### Crystals of space group Pmm2 and their calculated density and volume per atom

Using GPAW 26.7.0 with PBE+D3(BJ), we computed the density and volume per atom of 8 crystals of space group Pmm2, and the table reports the results.

\begin{tabular}{lrr}
\hline
crystal & density (g/cm³) & volume per atom (Å³) \\
\hline
HfTiN2Cl2 & 5.03 & 17.9 \\
NbMo3S8 & 5.04 & 17.5 \\
AlB3N4 & 2.43 & 9.8 \\
NbWMo2Se8 & 7.62 & 20.0 \\
B2AsN & 3.64 & 12.6 \\
InB3AsN3 & 2.99 & 18.3 \\
ZrW3Se8 & 8.52 & 20.7 \\
TiW3Te4Se4 & 8.85 & 22.3 \\
\hline
\end{tabular}

The density and the volume per atom broadly rise together: a higher density usually goes with a larger volume per atom. NbMo3S8 runs against this trend. Its density is higher than that of InB3AsN3 (5.04 g/cm³ against 2.99 g/cm³), yet its volume per atom is smaller (17.5 Å³ against 18.3 Å³). The densities discussed here are obtained by dividing the mean atomic mass, in u, by the volume per atom, in Å³, and multiplying by 1.6605 to express the result in g/cm³. Taking only the 3 crystals that contain selenium, the mean density comes to 8.33 g/cm³. Over all other entries it is 3.83 g/cm³.